## Crystals of four elements: densities of states near the Fermi level

The table covers 7 crystals of four elements. Its columns give the densities of states near the Fermi level, as calculated with AM05 in ABINIT 10.8.3. All structures were first relaxed with PBE. The values were then calculated on these structures. The mean atomic mass is not a calculated result. It follows from the chemical formula.

| crystal | structure | DOS within 0.2 eV of the Fermi level (states/eV per atom) | mean atomic mass (u) |
|---|---|---|---|
| AlGaSbN | R3m | 0.34 | 58.1 |
| TaVMoSi6 | P2 | 0.41 | 55.2 |
| AlGaAsN | R3m | 0.14 | 46.4 |
| AlGaAsN | Pmm2 | 0.16 | 46.4 |
| KScNb2O6 | P4/mmm | 0.51 | 36.6 |
| NaScNb2O6 | P4/mmm | 0.52 | 35.0 |
| LiScNb2O6 | P4/mmm | 0.53 | 33.4 |

Crystals with a higher mean atomic mass mostly have a lower density of states near the Fermi level. The tendency does not hold for AlGaSbN and AlGaAsN (R3m). The mean atomic mass of AlGaSbN is higher: 58.1 u against 46.4 u. But its density of states near the Fermi level is higher: 0.34 states/eV per atom against 0.14 states/eV per atom. The series LiScNb2O6 0.53 states/eV per atom, NaScNb2O6 0.52 states/eV per atom, KScNb2O6 0.51 states/eV per atom shows a steady fall in the density of states near the Fermi level down the group.